Computed minimum direct gaps of selected crystals that contain aluminium

For 13 crystals that contain aluminium, the minimum direct gaps given here were calculated with PBEsol, using CP2K. The calculations start from structures that had already been relaxed at the r2SCAN level. Unlike the other columns, the mean atomic mass is obtained from the formula alone and not from the calculations.

| crystal | structure | minimum direct gap (eV) | mean atomic mass (u) |
|---|---|---|---|
| InAlSb2 | P3m1 | 0.311 | 96.3 |
| AlGa2InP4 | R3m | 0.817 | 50.6 |
| TiAl2PbO6 | I-42m | 1.280 | 40.5 |
| AlBiO3 | Imma | 1.594 | 56.8 |
| AlAs | wurtzite | 1.722 | 51.0 |
| BaTiAl2O6 | I-42m | 1.760 | 33.5 |
| Sc3AlCd2O8 | R-3m | 2.407 | 36.8 |
| BaHfAl2O6 | P4/mmm | 2.480 | 46.6 |
| TaAlO4 | I4_1md | 2.541 | 45.3 |
| SrZrAl2O6 | R32 | 3.563 | 32.9 |
| Al11InO17 | P6_3/mmc | 3.833 | 23.6 |
| Y3AlO6 | R-3 | 4.582 | 39.0 |
| Al2SiO5 | P-1 | 5.819 | 20.3 |

In general, a larger minimum direct gap goes together with a lower mean atomic mass in this set, although the relation is not strict. One departure from this pattern concerns TaAlO4 and BaTiAl2O6. The minimum direct gap of TaAlO4 is larger (2.541 eV against 1.760 eV), while its mean atomic mass is higher (45.3 u against 33.5 u).

The same departure is seen for AlBiO3 relative to AlGa2InP4: with 1.594 eV against 0.817 eV, AlBiO3 has the larger minimum direct gap, and yet its mean atomic mass (56.8 u) is higher than that of AlGa2InP4 (50.6 u). With 5.819 eV, Al2SiO5 shows the largest minimum direct gap of the set, while InAlSb2, with 0.311 eV, shows the smallest.